Point defects in crystals that contain chlorine: maximum atomic spin moment and maximum gap near the Fermi level

We calculated the maximum atomic spin moment and maximum gap near the Fermi level of 7 point defects in crystals that contain chlorine with HSE06, using VASP 6.6.1. The results are listed below. The geometries used here come from earlier relaxations with PBE+D3(BJ).

```
crystal,crystal structure,defect,max. spin moment of an atom (μB),max. gap near the Fermi level (eV)
Hf2BrN2Cl,R3m,"Hf vacancy (site 2 of 2), cell of 23 atoms",0.545,1.1
NbS2Cl2,C2/m,"Nb vacancy, cell of 29 atoms",0.205,1.0
NiCl2,R-3m,"12.5% Se, −4.5% biaxial strain in the (0001) plane",1.609,1.5
BiTeCl,P6_3mc,"12.5% Sb, +4.5% biaxial strain in the (0001) plane",0.269,0.7
ScCl3,R-3,"Cl vacancy, +1.5% biaxial strain in the (0001) plane, cell of 31 atoms",0.198,4.7
Al2Se2BrCl,Pmm2,"Te-doped, −1.2% biaxial strain in the (001) plane, cell of 24 atoms",0.480,1.2
Ca2H2BrCl,P4mm,"Se-doped, cell of 24 atoms",0.457,2.8
```

The maximum gap near the Fermi level does not follow the maximum atomic spin moment in any clear way here. Of all entries, the Cl vacancy in ScCl3 has the largest maximum gap near the Fermi level (4.7 eV) and BiTeCl with 12.5% Sb the smallest maximum gap near the Fermi level (0.7 eV).